**A table of density, elastic constant C11 and lattice parameter a for crystals of space group P-4m2**

Here we look at 6 crystals of space group P-4m2. For each of them the table gives the density, elastic constant C11 and lattice parameter a, calculated with rVV10 in the unnamed code.

```
crystal  density (g/cm³)  C11 (GPa)   a (Å)
AlBP2              2.555      215.1  3.5160
GaAlP2             3.130      153.1  3.9068
AlInP2             3.580      128.9  4.0536
ZnCoSe2            5.404       65.9  3.9934
CdCoSe2            5.636       55.8  4.3318
CoCuSe2            5.924       73.0  3.8153
```

The density ranges from 2.555 g/cm³ for AlBP2 to 5.924 g/cm³ for CoCuSe2. There is a tendency in the table for the elastic constant C11 to be lower where the density is higher. The tendency is not without exceptions. Compare CoCuSe2 with ZnCoSe2: the density of CoCuSe2, 5.924 g/cm³, is higher than the 5.404 g/cm³ of ZnCoSe2, and yet the elastic constant C11 of CoCuSe2, 73.0 GPa, is higher than that of ZnCoSe2, 65.9 GPa. On average, the density is 5.655 g/cm³ for the 3 crystals that contain selenium and 3.088 g/cm³ for the rest.